**Calculated values of c/a ratio, shortest interatomic distance and bulk modulus for crystals of space group P6_3/mmc**

We calculate the c/a ratio, shortest interatomic distance and bulk modulus of 9 crystals of space group P6_3/mmc with PBEsol in the unnamed plane-wave code, and the table below gives the results. We take the mean atomic mass from the formula, not from the calculations.

| crystal | c/a | shortest distance (Å) | mean atomic mass (u) | bulk modulus (GPa) |
|---|---|---|---|---|
| Li2O2 | 2.422 | 1.523 | 11 | 76 |
| MgO | 1.200 | 2.017 | 20 | 130 |
| Ti4AlN3 | 7.853 | 2.049 | 33 | 211 |
| Nb2GaC | 4.324 | 2.168 | 67 | 191 |
| Nb2AlC | 4.477 | 2.168 | 56 | 183 |
| Nb2InC | 4.537 | 2.174 | 78 | 174 |
| Zr2InN | 4.537 | 2.254 | 78 | 145 |
| Cu | 3.285 | 2.515 | 64 | 168 |
| MgZn2 | 1.624 | 2.522 | 52 | 73 |

The c/a ratio ranges from 1.200 for MgO to 7.853 for Ti4AlN3. We see c/a ratio and bulk modulus move together in most rows: a crystal with a larger c/a ratio usually has a higher bulk modulus. Zr2InN and Nb2GaC go against this tendency: Zr2InN has the larger c/a ratio (4.537 against 4.324), yet its bulk modulus is lower, 145 GPa against 191 GPa. The series Nb2AlC 4.477, Nb2GaC 4.324, Nb2InC 4.537 replaces one element by the next one down the group, and the c/a ratio does not move steadily in one direction.